The table below gives the volume per atom and density of 10 crystals of three elements, calculated with MACE-MPA-0 in MACE.

```
crystal            volume per atom (Å³)  density (g/cm³)
Mg2SbBr (R-3m)                    26.62             3.90
MnCr2S4 (spinel)                  19.29             3.53
MnMoS3 (P2_1/m)                   17.61             4.66
CaCo2As2 (I4/mmm)                 16.55             6.17
AuPd5C2 (C2)                      13.84            11.30
Sc3InN4 (Pm-3m)                   11.82             5.37
Li2SeO4 (Cmcm)                    11.48             3.24
GeSnO4 (Immm)                     11.15             6.34
HfTiN2 (P4/nmm)                   10.79             9.79
ScNO4 (I4_1/amd)                   9.99             3.41
```

- The volume per atom is largest for Mg2SbBr and smallest for ScNO4, with values of 26.62 Å³ and 9.99 Å³.
- The density does not follow the volume per atom in any clear way across this set.
- The relation used here is simple: density is the mean atomic mass, in u, divided by the volume per atom, in Å³, times 1.6605 for g/cm³.
- Of the crystals listed, 3 contain nitrogen. Their mean volume per atom is 10.87 Å³, compared with 16.65 Å³ for the others.